The table below collects the density, volume per atom, bulk modulus and Poisson's ratio for 8 crystals that contain gallium, computed with HSE06+D3(BJ) in the unnamed plane-wave code.

| crystal | density (g/cm³) | volume per atom (Å³) | bulk modulus (GPa) | Poisson's ratio |
|---|---|---|---|---|
| Ga2SeS (Cm) | 4.7 | 22.198 | 39.08 | 0.239 |
| Ga4Se3S (Cm) | 5.0 | 22.872 | 38.01 | 0.236 |
| Ga2SeS4 (C2/m) | 3.9 | 21.004 | 26.98 | 0.212 |
| Ga2Se2S3 (C2/m) | 4.3 | 21.554 | 28.46 | 0.228 |
| Ga4SeS3 (Cm) | 4.4 | 21.498 | 39.96 | 0.236 |
| GaInSeS2 (Cmc2_1) | 4.9 | 22.423 | 45.09 | 0.271 |
| GaSe (R3m) | 5.2 | 23.556 | 37.44 | 0.237 |
| AlGa2InO6 (Cm) | 5.8 | 10.796 | 83.23 | 0.227 |

On the whole, volume per atom and Poisson's ratio go up together, in the sense that crystals whose volume per atom is larger mostly have a higher Poisson's ratio. Not every pair fits. With 22.872 Å³, Ga4Se3S has a larger volume per atom than Ga2SeS (22.198 Å³), and still its Poisson's ratio of 0.236 is lower than that of Ga2SeS, 0.239. If we look down the Poisson's ratio column, GaInSeS2 has the highest Poisson's ratio, 0.271, while Ga2SeS4 has the lowest Poisson's ratio, 0.212.